For 6 point defects in crystals that contain fluorine, the gap between filled and empty levels and maximum atomic spin moment were calculated with r2SCAN, using GPAW, and the results are collected in the following table. All structures were first relaxed with PBE, and the calculations were then performed on them.

```
crystal    crystal structure                                                                     defect  gap between filled and empty levels (eV)  max. spin moment of an atom (μB)
KBe2BO3F2                R32                                                K vacancy, cell of 35 atoms                                      0.00                             0.090
KNiF3       cubic perovskite                                                 Au-doped, cell of 30 atoms                                      0.04                             1.743
CsCdF3                  R-3m                              25% Au, +3% biaxial strain in the (111) plane                                      1.21                             0.641
NaYF4                   R-3m                                                                      25% O                                      1.50                             0.510
KNaGeF6                F-43m                                                                    16.7% O                                      1.93                             0.549
LiF                   I4/mmm  H interstitial, +0.5% biaxial strain in the (001) plane, cell of 33 atoms                                      3.65                             0.260
```

The maximum atomic spin moment ranges from 0.090 μB for the K vacancy in KBe2BO3F2 to 1.743 μB for Au-doped KNiF3. In this table, the maximum atomic spin moment and the gap between filled and empty levels show no clear relation.